Calculated minimum direct gap and mean nearest-neighbour distance for a set of crystals of two elements

Gathered in the table are 8 crystals of two elements, together with their minimum direct gap and mean nearest-neighbour distance as calculated with VASP 6.6.1 using rev-vdW-DF2.

| crystal | minimum direct gap (eV) | mean nearest-neighbour distance (Å) |
|---|---|---|
| PbCl2 (Cmce) | 2.99 | 2.9104 |
| MgCl2 (Pmma) | 4.24 | 2.4561 |
| Tl4O3 (P2_1/m) | 0.91 | 2.3820 |
| GeF2 (fluorite) | 4.16 | 2.3804 |
| MoSe3 (Pnma) | 0.21 | 2.3588 |
| TiO2 (P4_2/mnm) | 1.77 | 1.9568 |
| Te2C (Pa-3) | 1.21 | 1.9247 |
| HI (Cmc2_1) | 3.65 | 1.6681 |

The minimum direct gaps do not follow the mean nearest-neighbour distances in any recognisable way across these crystals. At one end of the range of minimum direct gaps stands MgCl2 with 4.24 eV, at the other MoSe3 with 0.21 eV. The comparison of Tl4O3 and GeF2 is instructive: their mean nearest-neighbour distances, 2.3820 Å and 2.3804 Å, nearly coincide, yet their minimum direct gaps of 0.91 eV and 4.16 eV are clearly apart.